## Mean nearest-neighbour distance and maximum zone-centre phonon frequency without LO shift across a set of crystals that contain lead

Below, 12 crystals that contain lead are compared by their mean nearest-neighbour distance and maximum zone-centre phonon frequency without LO shift, each calculated with PBEsol as implemented in Quantum ESPRESSO.

```
crystal           structure  mean nearest-neighbour distance (Å)  max. phonon at Γ, no LO shift (cm⁻¹)
SnPb2S3               P-3m1                               2.9105                                235.22
CaPbS2                 R-3m                               2.8608                                251.11
MgPbSeS               P-6m2                               2.7976                                344.94
LiPd2Pb             Heusler                               2.7630                                324.29
GePb            zinc blende                               2.7367                                178.50
Pb3SbN                Pm-3m                               2.7163                                 75.29
PbF2               fluorite                               2.5537                                249.08
ZnPbS2                 Pmmn                               2.5515                                278.58
Sr2PbO4                Pbam                               2.2804                                514.44
PbZrO3     cubic perovskite                               2.2411                                549.58
LiRePb2O6             Fm-3m                               2.0757                                820.75
ZrTiPb2O6               R3m                               2.0530                                794.93
```

In this set the maximum zone-centre phonon frequency without LO shift and the mean nearest-neighbour distance pull in opposite directions: where the maximum zone-centre phonon frequency without LO shift is higher, the mean nearest-neighbour distance is mostly smaller. CaPbS2 does not fit this tendency: its maximum zone-centre phonon frequency without LO shift is higher than that of Pb3SbN (251.11 cm⁻¹ against 75.29 cm⁻¹), yet its mean nearest-neighbour distance is larger (2.8608 Å against 2.7163 Å). At one end of the range sits LiRePb2O6, with a maximum zone-centre phonon frequency without LO shift of 820.75 cm⁻¹. At the other end is Pb3SbN, with 75.29 cm⁻¹.